The table below lists the surface energy, density of states near the Fermi level, mean nearest-neighbour distance and work function of 10 films with (10-11) faces. All values were calculated with PBE in VASP 6.6.1.

| crystal | crystal structure | film | surface energy (J/m²) | DOS within 0.2 eV of the Fermi level (states/eV per atom) | mean nearest-neighbour distance (Å) | work function (eV) |
|---|---|---|---|---|---|---|
| PdIr(10-11) | R-3m | 4.8 Å | 1.928 | 1.5 | 2.64 | 5.19 |
| IrRu(10-11) | R-3m | 4.7 Å | 2.671 | 1.6 | 2.59 | 5.15 |
| AgAu4(10-11) | R-3m | 7.6 Å | 0.844 | 0.3 | 2.85 | 4.99 |
| Ag2Au(10-11) | CdI2 type | 7.2 Å | 0.728 | 0.3 | 2.91 | 4.77 |
| Sb(10-11) | R-3m | 7.2 Å | 0.244 | 0.2 | 2.97 | 4.46 |
| In2Sb3(10-11) | P-3m1 | 10.7 Å | 0.251 | 0.3 | 2.99 | 4.38 |
| Al4Co(10-11) | R-3m | 7.3 Å | 1.083 | 0.6 | 2.51 | 4.26 |
| Al4Ni(10-11) | R-3m | 4.9 Å | 1.088 | 0.5 | 2.48 | 4.19 |
| Al(10-11) | P6_3/mmc | 7.8 Å | 0.874 | 0.4 | 2.80 | 4.06 |
| NaIn2(10-11) | P6/mmm | 13.8 Å | 0.327 | 0.5 | 3.12 | 3.38 |

In most cases, a larger mean nearest-neighbour distance goes together with a lower surface energy. A comparison of PdIr(10-11) with Al4Co(10-11) runs against this tendency: PdIr(10-11) has a larger mean nearest-neighbour distance (2.64 Å against 2.51 Å), and yet its surface energy, 1.928 J/m², is higher than the 1.083 J/m² of Al4Co(10-11).

The tendency is broken again by IrRu(10-11) and Al4Ni(10-11). For IrRu(10-11) we find a larger mean nearest-neighbour distance than for Al4Ni(10-11), namely 2.59 Å against 2.48 Å, and yet a surface energy of 2.671 J/m², which is higher than the 1.088 J/m² found for Al4Ni(10-11). Among the crystals in the table, NaIn2(10-11) has the largest mean nearest-neighbour distance (3.12 Å) and Al4Ni(10-11) has the smallest mean nearest-neighbour distance (2.48 Å).